Worked example with point defects in crystals that contain hafnium: outward shift of the neighbours and defect formation energy

In this example, UPET and PET-MAD-S 1.6 were used to calculate the outward shift of the neighbours and defect formation energy for 15 point defects in crystals that contain hafnium, and the results are collected in the table below.

| crystal | crystal structure | defect | mean outward shift of neighbours (Å) | defect formation energy (eV) |
|---|---|---|---|---|
| Hf4BN3 | Pm-3m | N vacancy, cell of 31 atoms | 0.046 | 3.8 |
| HfSi4C5 | I-4 | C vacancy (next to 4 Si), cell of 39 atoms | 0.106 | 3.6 |
| HfTi2CN2 | Cm | N vacancy (next to 3 Hf and 3 Ti), −1.5% biaxial strain in the (11-20) plane, cell of 23 atoms | 0.026 | 3.3 |
| HfTi2N3 | P-3m1 | N vacancy (next to 3 Hf and 3 Ti), cell of 23 atoms | 0.014 | 3.1 |
| ZrHf2Ti2N5 | C2/m | N vacancy (next to 2 Hf, 2 Ti and 2 Zr), cell of 29 atoms | 0.012 | 3.1 |
| HfTaN2 | Amm2 | N vacancy (site 2 of 2), cell of 35 atoms | -0.014 | 2.7 |
| HfPtSi2 | Pmn2_1 | Si-on-Pt antisite, cell of 32 atoms | 0.032 | 2.7 |
| Hf3Ti2N5 | R-3m | Hf vacancy (site 1 of 2), cell of 39 atoms | 0.061 | 2.0 |
| HfSnS4 | Imma | S vacancy (next to 1 Hf and 2 Sn), cell of 23 atoms | 0.139 | 1.9 |
| HfWN2 | P-6 | W vacancy (6-fold site), cell of 35 atoms | 0.096 | 1.6 |
| Hf10CuSn7 | P-31m | Sn-on-Hf antisite (14-fold site), cell of 36 atoms | 0.014 | 1.6 |
| ZrHfTa2N2 | P4mm | Ta-on-Hf antisite, cell of 24 atoms | -0.001 | 0.2 |
| ZrHf2C2N | P3m1 | Zr-on-Hf antisite (next to 3 C and 3 N), +2.4% biaxial strain in the (0001) plane, cell of 24 atoms | 0.018 | 0.0 |
| HfTaC2 | P4/mmm | Hf-on-Ta antisite, cell of 32 atoms | 0.032 | -1.0 |
| HfSn3O8 | Cmmm | Hf-on-Sn antisite (site 1 of 2), cell of 24 atoms | 0.014 | -5.6 |

The largest outward shift of the neighbours belongs to the S vacancy in HfSnS4, at 0.139 Å. At the other end sits the N vacancy in HfTaN2, whose outward shift of the neighbours of -0.014 Å is the smallest in the table. Comparing outward shift of the neighbours and defect formation energy in this table, no clear relation between the two appears. On average, the outward shift of the neighbours is 0.006 Å for the 3 crystals that contain tantalum and 0.048 Å for the remaining ones. All defects here are neutral. Their energies refer to atoms exchanged with the pure elements.